Crystals of space group C2/m: mean nearest-neighbour distances

Let's look at 17 crystals of space group C2/m. We use the unnamed code with r2SCAN to calculate their mean nearest-neighbour distances, and the table sums them up. We don't compute the mean atomic mass. It follows directly from the chemical formula.

| crystal | mean atomic mass (u) | mean nearest-neighbour distance (Å) |
|---|---|---|
| SiSn3O8 | 42.7 | 1.8974 |
| LiCrO2 | 22.7 | 2.0184 |
| ZrTi2Mo2N5 | 44.9 | 2.0740 |
| Ti3Cr2N5 | 31.8 | 2.0760 |
| Si7C | 26.1 | 2.1405 |
| Zr6C5 | 55.2 | 2.2724 |
| Co4IrSi10 | 47.3 | 2.3021 |
| Si3Ge2 | 45.9 | 2.3729 |
| TiMo2SnSe8 | 82.5 | 2.5615 |
| Cu5Pt | 85.5 | 2.5620 |
| Sr3Nb2S7 | 56.1 | 2.5879 |
| Ti4CoIr7 | 133.0 | 2.5950 |
| Al8Mo3 | 45.8 | 2.6189 |
| Sr4NbSbS8 | 58.7 | 2.6202 |
| TiAl4Mo | 42.0 | 2.6403 |
| Ni3Sn2Bi2 | 118.8 | 2.6423 |
| AgHgPd2 | 130.3 | 2.8195 |

If we compare any two crystals, the one with the larger mean nearest-neighbour distance most often has the higher mean atomic mass as well. TiAl4Mo breaks this: its mean nearest-neighbour distance is 2.6403 Å against 2.2724 Å for Zr6C5, so it has the larger mean nearest-neighbour distance, yet its mean atomic mass of 42.0 u is lower than the 55.2 u of Zr6C5.